Below are the work function and density of states near the Fermi level of 11 films with (111) faces. None of these numbers comes from experiment. They were all calculated in Quantum ESPRESSO at the LDA level. A note on structures. These were relaxed with PBE before the calculations here.

| crystal | crystal structure | film | work function (eV) | DOS within 0.2 eV of the Fermi level (states/eV per atom) |
|---|---|---|---|---|
| AlCu(111) | – | 8 Å, Al at the surface | 4.2 | 0.31 |
| NiSi2(111) | fluorite | 18.9 Å | 4.7 | 0.32 |
| Au(111) | fcc | 7.2 Å | 5.6 | 0.33 |
| Ir2P(111) | antifluorite | 9.7 Å | 5.3 | 0.33 |
| Cu(111) | – | 8 Å, Cu at the surface | 5.1 | 0.34 |
| LiZn(111) | Fd-3m | 10.7 Å | 3.0 | 0.38 |
| CoSi2(111) | fluorite | 12.4 Å | 5.2 | 0.53 |
| Ta4Au(111) | – | 10 Å, Au at the surface | 5.0 | 1.17 |
| Ru(111) | fcc | 17.6 Å | 5.3 | 1.23 |
| Co3Ru2(111) | – | 10 Å, Ru at the surface | 5.6 | 1.41 |
| Ti(111) | – | 14 Å, Ti at the surface | 4.6 | 1.91 |

In this table, knowing the work function of a crystal tells you little about its density of states near the Fermi level. The two are not clearly linked. In this set, Ti(111) has the highest density of states near the Fermi level: 1.91 states/eV per atom. AlCu(111) lies at the other end, with 0.31 states/eV per atom.